Using GPAW 26.7.0 and PBE, we calculated the Young's modulus, Fermi velocity and elastic constant C11 for 8 crystals that contain hafnium, and the table shows the results.

| crystal | structure | Young's modulus (GPa) | mean Fermi velocity (×10⁵ m/s) | C11 (GPa) |
|---|---|---|---|---|
| HfAg3 | Cu3Au type | 65 | 3.352 | 117.87 |
| ZrHfSi2 | P4/mmm | 122 | 3.850 | 178.42 |
| ZrHf3 | P-6m2 | 134 | 3.359 | 175.83 |
| HfAs | rock salt | 157 | 8.152 | 320.59 |
| HfAl | P4/mmm | 158 | 5.140 | 185.73 |
| Hf2SiC | P4/mmm | 242 | 4.722 | 292.10 |
| HfRh3 | Cu3Au type | 293 | 4.079 | 323.43 |
| HfIr3 | Cu3Au type | 397 | 4.809 | 418.45 |

A higher Fermi velocity mostly comes with a higher elastic constant C11. Compare HfAl with HfRh3. HfAl has a higher Fermi velocity, 5.140 ×10⁵ m/s against 4.079 ×10⁵ m/s, and still its elastic constant C11, at 185.73 GPa, is lower than that of HfRh3, at 323.43 GPa. Of all the crystals here, HfAs has the highest Fermi velocity (8.152 ×10⁵ m/s) and HfAg3 the lowest (3.352 ×10⁵ m/s).